## Point defects in crystals that contain niobium: maximum gap near the Fermi level, distance to the site's neighbours and change in volume per atom

I calculated the maximum gap near the Fermi level, distance to the site's neighbours and change in volume per atom of 10 point defects in crystals that contain niobium with PBEsol in Quantum ESPRESSO, and the table below lists the results.

| crystal | crystal structure | defect | max. gap near the Fermi level (eV) | mean distance to neighbours (Å) | change in volume (%) |
|---|---|---|---|---|---|
| LiNbS3 | R-3 | Zn-doped, cell of 30 atoms | 0.6 | 2.5097 | −1.555 |
| Ba3SrNb2O9 | P-3m1 | La-doped, cell of 30 atoms | 3.0 | 2.8401 | −1.197 |
| NbTl3Se2S2 | Fmm2 | 12.5% P, −2.4% biaxial strain in the (001) plane | 1.1 | 2.3799 | −1.038 |
| NbCu3S4 | P-43m | 6.25% P | 1.5 | 2.3198 | 0.017 |
| LiNbO2 | P6_3/mmc | F-doped, cell of 32 atoms | 0.5 | 2.2104 | 0.975 |
| LiNbO3 | R3c | Zr-doped, cell of 40 atoms | 3.5 | 2.0824 | 1.223 |
| NbInC2 | P6_3mc | P-doped, cell of 32 atoms | 0.3 | 2.4251 | 2.404 |
| Li2TaNbO6 | R3 | Hg-doped, cell of 40 atoms | 2.9 | 2.4433 | 3.554 |
| YNbNi2Sn2 | R3m | Ba-doped, cell of 24 atoms | 0.2 | 3.0964 | 3.850 |
| Y2TaNbO8 | C2 | 12.5% P | 0.7 | 1.9273 | 6.157 |

There is no clear tendency linking the distance to the site's neighbours to the change in volume per atom among these crystals. Of all entries, Ba-doped YNbNi2Sn2 comes out with the largest distance to the site's neighbours (3.0964 Å), while Y2TaNbO8 with 12.5% P has the smallest (1.9273 Å).